Survey of maximum zone-centre phonon frequency without LO shift, volume per atom, formation energy and longitudinal speed of sound across crystals of three elements

The table lists 13 crystals of three elements with their maximum zone-centre phonon frequency without LO shift, volume per atom, formation energy and longitudinal speed of sound. All values were calculated with PBE+D3 in SIESTA 5.4.2.

| crystal | max. phonon at Γ, no LO shift (cm⁻¹) | volume per atom (Å³) | formation energy (eV/atom) | longitudinal speed of sound (km/s) |
|---|---|---|---|---|
| ZnHg2Te3 (Imm2) | 184 | 33.2 | -0.207 | 2.99 |
| Zn2TeSe (P3m1) | 213 | 26.4 | -0.401 | 3.83 |
| Na6CdI8 (Fm-3m) | 216 | 34.2 | -1.509 | 2.60 |
| Zn4TeSe3 (P-43m) | 217 | 24.0 | -0.532 | 4.14 |
| CaMgGe (half-Heusler) | 234 | 25.5 | -0.547 | 5.10 |
| Na6CdBr8 (Fm-3m) | 234 | 27.8 | -1.769 | 3.01 |
| Mg4TeSe3 (P-43m) | 329 | 28.1 | -1.170 | 4.35 |
| Al3As2P (Imm2) | 423 | 22.5 | -0.555 | 6.41 |
| CdSnO3 (R32) | 594 | 13.5 | -1.449 | 5.47 |
| LiAuO (I4/mmm) | 681 | 13.3 | -0.984 | 3.51 |
| Li4PH (I4_1/a) | 1005 | 13.6 | -0.587 | 6.71 |
| B2PN (Cm) | 1071 | 9.8 | -0.517 | 10.86 |
| B2PN (Amm2) | 1395 | 10.7 | -0.462 | 10.07 |

The longitudinal speed of sound reaches its maximum for B2PN (Cm) and its minimum for Na6CdI8. The two values are 10.86 km/s and 2.60 km/s. Crystals with a higher longitudinal speed of sound tend to have a higher maximum zone-centre phonon frequency without LO shift as well. The rule is not strict.

CaMgGe is an exception. Its longitudinal speed of sound is higher than that of LiAuO (5.10 km/s against 3.51 km/s). Yet its maximum zone-centre phonon frequency without LO shift, 234 cm⁻¹, is lower than that of LiAuO, 681 cm⁻¹. Consider the 4 crystals that contain phosphorus. Their mean longitudinal speed of sound is 8.51 km/s. The remaining crystals average 3.89 km/s.